Computed elastic constant C11 and Debye temperature of crystals of space group Pm-3m

Gathered in the table are 15 crystals of space group Pm-3m, together with their elastic constant C11 and Debye temperature as calculated with UPET 0.3.1 using PET-OMat-S. The column of mean atomic masses derives from the formulas and not from the calculations.

| crystal | C11 (GPa) | mean atomic mass (u) | elastic Debye temperature (K) |
|---|---|---|---|
| YB6 | 433 | 22.0 | 660.4 |
| Zr3TaC4 | 507 | 62.8 | 643.4 |
| GaFe3C | 416 | 49.9 | 580.9 |
| ZnCo3N | 349 | 51.2 | 520.7 |
| Mg3PCl3 | 104 | 30.0 | 462.7 |
| YRh3B | 337 | 81.7 | 431.5 |
| CdNi3C | 305 | 60.1 | 393.6 |
| Co3PbN | 228 | 79.6 | 354.7 |
| Ge4SeS3 | 148 | 58.2 | 321.6 |
| Na8SeS3 | 42 | 29.9 | 301.0 |
| As | 175 | 74.9 | 279.1 |
| La3InC | 102 | 108.7 | 254.8 |
| K3TeF | 40 | 52.8 | 225.4 |
| Sn3PbSe4 | 115 | 109.9 | 202.7 |
| La3ScBr3 | 70 | 100.2 | 197.2 |

In most of these crystals a higher elastic constant C11 is matched by a higher Debye temperature, although this holds as a tendency rather than a rule. One pair that goes against it is Sn3PbSe4 and Na8SeS3. Although Sn3PbSe4 has the higher elastic constant C11, 115 GPa compared with 42 GPa, its Debye temperature of 202.7 K is lower than the 301.0 K of Na8SeS3. Mg3PCl3 and La3InC have nearly the same elastic constant C11, 104 GPa and 102 GPa, but clearly different Debye temperatures, 462.7 K and 254.8 K.